The table holds 13 crystals of space group Amm2. It lists their minimum direct gap and mean nearest-neighbour distance. GPAW 26.7.0 was used to compute these with PBEsol. Mean atomic mass is taken from the formula. It is not part of the computed results.

```json
[
  {"crystal": "TiPN3", "minimum direct gap (eV)": 0.5, "mean atomic mass (u)": 24.2, "mean nearest-neighbour distance (Å)": 1.7036},
  {"crystal": "SnPN3", "minimum direct gap (eV)": 1.5, "mean atomic mass (u)": 38.3, "mean nearest-neighbour distance (Å)": 1.7278},
  {"crystal": "SrTiO3", "minimum direct gap (eV)": 2.3, "mean atomic mass (u)": 36.7, "mean nearest-neighbour distance (Å)": 2.0754},
  {"crystal": "ZrTiPb2S6", "minimum direct gap (eV)": 0.9, "mean atomic mass (u)": 74.6, "mean nearest-neighbour distance (Å)": 2.4147},
  {"crystal": "Al3BAs4", "minimum direct gap (eV)": 0.4, "mean atomic mass (u)": 48.9, "mean nearest-neighbour distance (Å)": 2.2766},
  {"crystal": "Al4SbAs3", "minimum direct gap (eV)": 0.7, "mean atomic mass (u)": 56.8, "mean nearest-neighbour distance (Å)": 2.4876},
  {"crystal": "SrZrO3", "minimum direct gap (eV)": 3.7, "mean atomic mass (u)": 45.4, "mean nearest-neighbour distance (Å)": 2.1478},
  {"crystal": "Zr2HfSiO8", "minimum direct gap (eV)": 3.5, "mean atomic mass (u)": 43.1, "mean nearest-neighbour distance (Å)": 1.9130},
  {"crystal": "ZrTeO5", "minimum direct gap (eV)": 0.2, "mean atomic mass (u)": 42.7, "mean nearest-neighbour distance (Å)": 1.9097},
  {"crystal": "Sr3MgHF7", "minimum direct gap (eV)": 4.4, "mean atomic mass (u)": 35.1, "mean nearest-neighbour distance (Å)": 2.3085},
  {"crystal": "Ca2TaBiO6", "minimum direct gap (eV)": 3.4, "mean atomic mass (u)": 56.6, "mean nearest-neighbour distance (Å)": 2.0029},
  {"crystal": "Ca2TiSnO6", "minimum direct gap (eV)": 3.6, "mean atomic mass (u)": 34.3, "mean nearest-neighbour distance (Å)": 1.9972},
  {"crystal": "Cs2CdSnBr5Cl", "minimum direct gap (eV)": 1.5, "mean atomic mass (u)": 93.2, "mean nearest-neighbour distance (Å)": 2.9460}
]
```

Crystals with a higher mean atomic mass mostly have a larger mean nearest-neighbour distance as well. This is a tendency, not a strict rule. Zr2HfSiO8 and Sr3MgHF7 go against this tendency. Zr2HfSiO8 has the higher mean atomic mass, 43.1 u against 35.1 u. Yet its mean nearest-neighbour distance is smaller, 1.9130 Å against 2.3085 Å.

Compare also SnPN3 with Ca2TiSnO6. The mean atomic mass is higher for SnPN3, at 38.3 u against 34.3 u. The mean nearest-neighbour distance does not follow. For SnPN3 it is 1.7278 Å, and for Ca2TiSnO6 it is 1.9972 Å, so it is smaller for SnPN3. The largest mean nearest-neighbour distance belongs to Cs2CdSnBr5Cl, with 2.9460 Å. The smallest belongs to TiPN3, with 1.7036 Å.